**Young's modulus and minimum direct gap of crystals of three elements**

Listed below are 11 crystals of three elements together with their Young's modulus and minimum direct gap, as obtained from calculations with r2SCAN in the unnamed code.

| crystal | structure | Young's modulus (GPa) | minimum direct gap (eV) |
|---|---|---|---|
| Sc2AlN3 | I4/mmm | 405.58 | 0.79 |
| RbMgBi | P4/nmm | 31.40 | 0.89 |
| B4PN3 | P-43m | 627.06 | 2.11 |
| Zn5Se2S3 | I-4m2 | 86.56 | 2.23 |
| KAg2Cl3 | Immm | 23.30 | 2.25 |
| HfGeO4 | Cmmm | 315.19 | 2.26 |
| GaAgO2 | R-3m | 132.35 | 2.32 |
| MgZn2S3 | P3m1 | 76.36 | 2.90 |
| ZnGa2O4 | spinel | 228.63 | 3.42 |
| Al3InN4 | Pm-3m | 427.74 | 4.07 |
| Li2HCl | R-3m | 45.88 | 4.66 |

Of all crystals listed, Li2HCl shows the largest minimum direct gap (4.66 eV). At the other end of the range stands Sc2AlN3, with 0.79 eV. Comparing the columns for minimum direct gap and Young's modulus reveals no consistent trend.